Calculated distance to the site's neighbours and change in volume per atom of point defects in crystals that contain arsenic

UPET 0.3.1 calculations with PET-OMat-S gave the distance to the site's neighbours and change in volume per atom of the 10 point defects in crystals that contain arsenic in the table.

| crystal | crystal structure | defect | mean distance to neighbours (Å) | change in volume (%) |
|---|---|---|---|---|
| Ga2AsP | R3m | Se-doped, cell of 28 atoms | 2.57 | 0.7 |
| AlGa2As3 | Cm | 12.5% Zn, −1.6% biaxial strain in the (10-10) plane | 2.45 | -0.1 |
| Ga2In2As3P | R3m | Hg-doped, cell of 32 atoms | 2.60 | -0.2 |
| Al4GaSbAs4 | R3m | Te-doped, cell of 30 atoms | 2.75 | 2.1 |
| InAs | zinc blende | 3.7% Si | 2.46 | -0.9 |
| Al2Ga2InAs5 | R3m | Sn-doped, cell of 30 atoms | 2.66 | 1.5 |
| Al2Ga3As5 | R3m | Bi-doped, cell of 30 atoms | 2.69 | 2.3 |
| GaInAsP | Cm | Te-doped, cell of 24 atoms | 2.80 | 2.5 |
| Ga2In2AsP3 | Cmm2 | S-doped, cell of 32 atoms | 2.58 | -0.4 |
| LaPd2As2 | I4/mmm | Cd-doped, cell of 25 atoms | 2.72 | 2.0 |

Te-doped GaInAsP has the largest change in volume per atom in the table (2.5 %), and InAs with 3.7% Si has the smallest change in volume per atom (-0.9 %). On the whole, the distance to the site's neighbours is larger for crystals whose change in volume per atom is larger. Not every pair fits. Although the change in volume per atom of Se-doped Ga2AsP is larger than that of Hg-doped Ga2In2As3P (0.7 %, -0.2 %), its distance to the site's neighbours, 2.57 Å, is smaller than the 2.60 Å of Hg-doped Ga2In2As3P.